## Calculated volume per atom, Debye temperature and elastic constant C12 of crystals of space group P-3m1

This table covers 20 crystals of space group P-3m1. Their volume per atom, Debye temperature and elastic constant C12 were calculated with PBEsol using VASP. Being fixed by the formula, the mean atomic mass is listed for reference and was not calculated.

```
crystal,mean atomic mass (u),volume per atom (Å³),elastic Debye temperature (K),C12 (GPa)
Ca2MgTe3,81.2,29.368,253.73,25.44
In3Te2S,105.3,26.661,161.32,43.54
BaMg2As2,67.2,26.418,318.20,27.50
Y3Mg2In,71.7,25.980,282.87,31.34
SnP,74.8,24.750,214.79,39.48
Ag2PbS2,97.4,21.284,203.99,58.44
In3Pd2,111.5,19.637,272.12,84.42
NiAgSn2,101.0,19.313,258.09,80.34
ZnNiSn2,90.4,18.687,279.54,71.36
BaSr2O3,60.1,18.108,380.82,52.05
ScInW2O8,54.6,17.808,238.12,44.78
Ga2PbH2,69.7,15.013,243.97,54.34
GaAg2BiO4,69.8,14.582,245.21,71.33
Ba3ZrSn2O9,59.0,14.313,508.09,91.83
FeNiSe2,68.1,14.297,324.43,123.50
Nb4Si2CN,56.7,13.522,540.57,157.12
Y2AlN3,41.1,12.294,600.89,135.47
Ni2Pd,74.6,11.995,426.71,155.60
Mg3ZnSi2O8,23.0,10.454,580.09,106.70
Ti3C2N,30.3,9.705,978.47,141.94
```

In most cases, a crystal whose volume per atom is larger has a lower elastic constant C12. Compared with Ga2PbH2, In3Pd2 has a larger volume per atom, 19.637 Å³ against 15.013 Å³. Even so, its elastic constant C12 of 84.42 GPa is higher than that of Ga2PbH2, 54.34 GPa. The 3 crystals that contain nitrogen have a mean elastic constant C12 of 144.84 GPa. The others average 68.35 GPa.